# Values of band gap and mean nearest-neighbour distance in films with (11-20) faces

We computed the band gap and mean nearest-neighbour distance of 15 films with (11-20) faces at the r2SCAN level in VASP, and the table gathers the values.

```
crystal             crystal structure    film  band gap (eV)  mean nearest-neighbour distance (Å)
KClO3(11-20)                      R3m  11.4 Å            5.9                               1.7505
Ga2PN(11-20)                      R3m   7.0 Å            1.3                               2.0098
HfMoN2(11-20)                   P-6m2   7.2 Å            0.0                               2.0656
Rb2PdC2(11-20)                  P-3m1  10.7 Å            1.3                               2.0890
TaWN2(11-20)                    P-6m2   4.3 Å            0.0                               2.1010
GaP(11-20)                   wurtzite   7.7 Å            2.0                               2.3164
AlBSb2(11-20)                     R3m   8.0 Å            0.6                               2.3699
Ga2In3As3P2(11-20)                R3m   6.2 Å            0.7                               2.4765
NiSb(11-20)                 NiAs type   5.9 Å            0.0                               2.5139
InAlSb2(11-20)                    R3m   9.0 Å            1.1                               2.7069
ZrTi2(11-20)                    P-6m2  11.7 Å            0.0                               2.7697
Sn3TeSe2(11-20)                 P-3m1   4.4 Å            1.3                               2.7850
HgCdTe2(11-20)                   P3m1   6.9 Å            1.7                               2.7870
CdTe(11-20)                  wurtzite  11.5 Å            1.9                               2.7983
Ag(11-20)                        R-3m   7.1 Å            0.0                               2.8169
```

We find no clear relation between the mean nearest-neighbour distance and the band gap in this table. Of all the entries, Ag(11-20) reaches the largest mean nearest-neighbour distance (2.8169 Å), while KClO3(11-20) has the smallest mean nearest-neighbour distance (1.7505 Å).